Table of shear modulus, bulk modulus and mean nearest-neighbour distance for crystals of space group P-1

The table lists the shear modulus, bulk modulus and mean nearest-neighbour distance of 8 crystals of space group P-1, calculated with PET-OMAD-S in UPET.

```
crystal        shear modulus (GPa)  bulk modulus (GPa)  mean nearest-neighbour distance (Å)
TaVS5                        40.74                54.3                               2.2687
ZrHfPb4                      20.26                73.3                               3.0654
Hf4ZnAl2Ga4Ag                75.02               119.0                               2.7157
ScV2GaO8                     57.49               127.2                               1.8028
Sc2Al3GaN6                  159.60               220.8                               2.0578
TaNb2WO8                    104.52               257.3                               1.9945
Ta2NbWO8                    106.97               262.6                               1.9954
HfTa2Nb2C5                  154.40               277.5                               2.2145
```

As a rule, where the shear modulus is higher, the bulk modulus is higher too. Exceptions exist. For Sc2Al3GaN6, the shear modulus is 159.60 GPa and the bulk modulus 220.8 GPa, for Ta2NbWO8 they are 106.97 GPa and 262.6 GPa, so the shear modulus of Sc2Al3GaN6 is higher while its bulk modulus is lower.

The mean bulk modulus is 265.8 GPa among the 3 crystals that contain niobium and 118.9 GPa among the rest. The bulk modulus ranges from 54.3 GPa for TaVS5 to 277.5 GPa for HfTa2Nb2C5.